Density and volume per atom for a set of crystals that contain indium

The density and volume per atom in this table were calculated for 10 crystals that contain indium with PBEsol+D3(BJ). The calculations were run in GPAW. The column for mean atomic mass needs no calculation, since it follows from the chemical formula.

```json
[
  {"crystal": "InP", "structure": "zinc blende", "mean atomic mass (u)": 72.9, "density (g/cm³)": 4.92, "volume per atom (Å³)": 24.60},
  {"crystal": "InPd", "structure": "CsCl type", "mean atomic mass (u)": 110.6, "density (g/cm³)": 11.14, "volume per atom (Å³)": 16.49},
  {"crystal": "InRh", "structure": "CsCl type", "mean atomic mass (u)": 108.9, "density (g/cm³)": 11.45, "volume per atom (Å³)": 15.79},
  {"crystal": "GaInAs2", "structure": "P-4m2", "mean atomic mass (u)": 83.6, "density (g/cm³)": 5.61, "volume per atom (Å³)": 24.73},
  {"crystal": "InAg3", "structure": "Cu3Au type", "mean atomic mass (u)": 109.6, "density (g/cm³)": 10.76, "volume per atom (Å³)": 16.92},
  {"crystal": "Cs2InAgCl6", "structure": "Fm-3m", "mean atomic mass (u)": 70.1, "density (g/cm³)": 4.33, "volume per atom (Å³)": 26.91},
  {"crystal": "InTe", "structure": "rock salt", "mean atomic mass (u)": 121.2, "density (g/cm³)": 7.23, "volume per atom (Å³)": 27.83},
  {"crystal": "Nb3In", "structure": "Pm-3n", "mean atomic mass (u)": 98.4, "density (g/cm³)": 9.37, "volume per atom (Å³)": 17.44},
  {"crystal": "In2Au", "structure": "antifluorite", "mean atomic mass (u)": 142.2, "density (g/cm³)": 10.58, "volume per atom (Å³)": 22.31},
  {"crystal": "In3Sb", "structure": "Cu3Au type", "mean atomic mass (u)": 116.6, "density (g/cm³)": 7.77, "volume per atom (Å³)": 24.92}
]
```

As a rule, though with some exceptions, the crystals with the larger volumes per atom have the lower densities. Not every pair follows the pattern. For InTe and InP, the volumes per atom are 27.83 Å³ and 24.60 Å³, so InTe has the larger volume per atom, yet the densities are 7.23 g/cm³ and 4.92 g/cm³, and the density of InTe is the higher one. The higher density of InTe compared with InP comes from its mean atomic mass, 121.2 u against 72.9 u. This outweighs the larger volume per atom of InTe, since density is simply mean atomic mass over volume per atom. A similar volume per atom does not mean a similar density here: InP and In3Sb have volumes per atom of 24.60 Å³ and 24.92 Å³, but densities of 4.92 g/cm³ and 7.77 g/cm³. The volume per atom ranges from 15.79 Å³ for InRh to 27.83 Å³ for InTe.